**Data set: minimum direct gap, electron affinity and ionisation energy of films with (100) faces**

GPAW 26.7.0 was used with PBE to calculate the minimum direct gap, electron affinity and ionisation energy of the 12 films with (100) faces tabulated below.

| crystal | crystal structure | film | minimum direct gap (eV) | electron affinity (eV) | ionisation energy (eV) |
|---|---|---|---|---|---|
| MgZnF4(100) | Cmmm | 13.4 Å | 4.45 | 4.7 | 8.979 |
| Cs2SnCl6(100) | Fm-3m | 15.2 Å | 2.64 | 4.5 | 7.168 |
| ScTaO4(100) | Cmmm | 6.7 Å | 2.09 | 5.6 | 6.986 |
| CsPbBr3(100) | I4/mcm | 8.3 Å | 2.60 | 3.5 | 6.106 |
| Ga3Sb2As(100) | Imm2 | 6.4 Å | 0.66 | 4.5 | 4.746 |
| Tl2Ag2AsCl(100) | Pmn2_1 | 4.6 Å | 1.27 | 3.4 | 4.588 |
| Si2Ge(100) | C2/m | 17.7 Å, H-capped | 0.88 | 3.7 | 4.533 |
| Si3Ge2Sn(100) | Imm2 | 8.1 Å, H-capped | 0.89 | 3.6 | 4.505 |
| Pb3TeSe2(100) | Immm | 6.4 Å | 1.19 | 3.3 | 4.491 |
| AlGa4As5(100) | I-4 | 13.6 Å | 1.02 | 3.6 | 4.453 |
| SiGe(100) | Pnma | 9.8 Å, H-capped | 0.64 | 3.8 | 4.448 |
| CsNa2BO3(100) | Pmmn | 14.7 Å | 2.13 | 2.0 | 4.092 |

Of the crystals listed, CsNa2BO3(100) has the smallest electron affinity (2.0 eV) and ScTaO4(100) the largest (5.6 eV). Sorting the table by ionisation energy shows that the electron affinity is mostly larger where the ionisation energy is higher, though not in every case. The trend does not hold for Tl2Ag2AsCl(100) and SiGe(100). Although Tl2Ag2AsCl(100) has the higher ionisation energy of the two (4.588 eV versus 4.448 eV), its electron affinity of 3.4 eV is smaller than that of SiGe(100) (3.8 eV).